Each row is one of 8 point defects in crystals that contain oxygen, and the columns give its defect formation energy, density of states near the Fermi level and outward shift of the neighbours as calculated with PBE using the unnamed code.

| crystal | crystal structure | defect | defect formation energy (eV) | DOS within 0.4 eV of the Fermi level (states/eV per atom) | mean outward shift of neighbours (Å) |
|---|---|---|---|---|---|
| Ti2VWO8 | Cmm2 | O vacancy (site 1 of 4), cell of 23 atoms | 4.755 | 0.4 | 0.31 |
| TiIr2RuO8 | Pmmm | Ru-on-Ir antisite (site 1 of 2), cell of 24 atoms | -0.783 | 0.5 | -0.01 |
| LiTiO2 | I4_1/amd | Li-on-Ti antisite, cell of 32 atoms | 0.051 | 0.3 | 0.06 |
| GaInCuO4 | R3m | In vacancy, cell of 27 atoms | 5.334 | 0.4 | 0.21 |
| NiAgO2 | R-3m | Ag vacancy, cell of 27 atoms | 0.275 | 0.5 | 0.09 |
| IrWO5 | Amm2 | O vacancy (next to 2 Ir and 1 W), cell of 27 atoms | 2.177 | 0.3 | -0.15 |
| LiCo2O4 | P2/m | Co vacancy (site 1 of 2), cell of 27 atoms | 3.621 | 0.5 | 0.20 |
| Ba2YCu3O8 | P4/mmm | O vacancy (site 3 of 3), cell of 27 atoms | -0.195 | 0.4 | 0.06 |

The O vacancy in Ti2VWO8 has the largest outward shift of the neighbours, 0.31 Å, and the O vacancy in IrWO5 the smallest, -0.15 Å. Compare the defect formation energy and outward shift of the neighbours columns: a higher defect formation energy tends to go with a larger outward shift of the neighbours. An exception is the O vacancy in IrWO5: its defect formation energy is higher than that of the O vacancy in Ba2YCu3O8 (2.177 eV against -0.195 eV), yet its outward shift of the neighbours is smaller (-0.15 Å against 0.06 Å).

Each defect is neutral, and any atom added or removed comes from or goes to the pure element.